**Crystals that contain selenium and their band gaps**

For 13 crystals that contain selenium, the band gaps were calculated with mBJ, using VASP 6.6.1, and the results are collected in the following table. The crystal structures had been relaxed with PBE+D3(BJ) before these calculations. The mean atomic mass is included for reference. It is derived from the formula, not from the calculations.

| crystal | structure | band gap (eV) | mean atomic mass (u) |
|---|---|---|---|
| InBi2SbTe4Se2 | Cm | 0.234 | 132 |
| Bi2Sb2Te5Se | P2/m | 0.248 | 138 |
| HfPtSe4 | P2/m | 0.418 | 115 |
| Bi2Se3 | R-3m | 0.632 | 131 |
| InBi2SbTeSe5 | Cm | 0.722 | 118 |
| In2TeSe | R3m | 0.745 | 109 |
| W3MoSe6S2 | Pm | 0.954 | 99 |
| Mo4SeS7 | Pm | 0.963 | 57 |
| W3MoSe8 | Pmm2 | 0.964 | 107 |
| W2MoSe3S3 | Cm | 1.027 | 89 |
| W4Se7S | Cm | 1.043 | 110 |
| SbAsSeSI2 | Pm | 1.627 | 94 |
| SbAsSeSI2 | P2_1 | 1.712 | 94 |

- In general, a higher mean atomic mass goes together with a smaller band gap.
- W4Se7S and W3MoSe6S2 form an exception: with mean atomic mass values of 110 u and 99 u, the band gap of W4Se7S (1.043 eV) is larger than that of W3MoSe6S2 (0.954 eV).
- The largest band gap is found for SbAsSeSI2 (P2_1) and the smallest for InBi2SbTe4Se2.
- A mean band gap of 1.221 eV is found for the 6 crystals that contain sulfur, compared with 0.566 eV for the rest.